### Results for crystals of space group P-6m2: volume per atom and density

This memo collects calculated volume per atom and density for 8 crystals of space group P-6m2. The calculations were run with r2SCAN in VASP. No calculation was needed for the mean atomic mass, since it follows from the formula.

\begin{tabular}{lrrr}
\hline
crystal & volume per atom (Å³) & mean atomic mass (u) & density (g/cm³) \\
\hline
TaNb2N3 & 10.85 & 68.1 & 10.43 \\
AlCu6Sn & 13.08 & 65.9 & 8.36 \\
ZrNb2 & 19.59 & 92.3 & 7.83 \\
ZnIn2GeO6 & 11.99 & 46.4 & 6.42 \\
RbHgCO3F & 15.39 & 52.2 & 5.63 \\
KSn2AsBr2 & 31.18 & 85.2 & 4.54 \\
Na2IN & 24.00 & 46.7 & 3.23 \\
CaScSiH & 19.27 & 28.5 & 2.46 \\
\hline
\end{tabular}

- The largest volume per atom in the table belongs to KSn2AsBr2 (31.18 Å³), and the smallest belongs to TaNb2N3 (10.85 Å³).
- In most cases, a larger volume per atom goes together with a lower density.
- One exception: ZrNb2 has a larger volume per atom than RbHgCO3F (19.59 Å³ against 15.39 Å³), while the density of ZrNb2 is higher (7.83 g/cm³ against 5.63 g/cm³).
- ZrNb2 is denser than RbHgCO3F even though it has the larger volume per atom. The reason is that its atoms are heavier on average, with a mean atomic mass of 92.3 u against 52.2 u. Since density is mean atomic mass divided by volume per atom, the heavier atoms more than make up for the extra volume.
- KSn2AsBr2 and CaScSiH likewise go against the tendency. With a volume per atom of 31.18 Å³, KSn2AsBr2 is above CaScSiH at 19.27 Å³. Even so, the density of KSn2AsBr2 is higher: 4.54 g/cm³ against 2.46 g/cm³.
- The mean atomic mass explains the result. At 85.2 u, the atoms of KSn2AsBr2 are heavier than those of CaScSiH, at 28.5 u. Since density is mean atomic mass divided by volume per atom, this makes KSn2AsBr2 the denser crystal despite its larger volume per atom.
- The volume per atom of ZrNb2 (19.59 Å³) is close to that of CaScSiH (19.27 Å³), but the density is clearly different, at 7.83 g/cm³ against 2.46 g/cm³.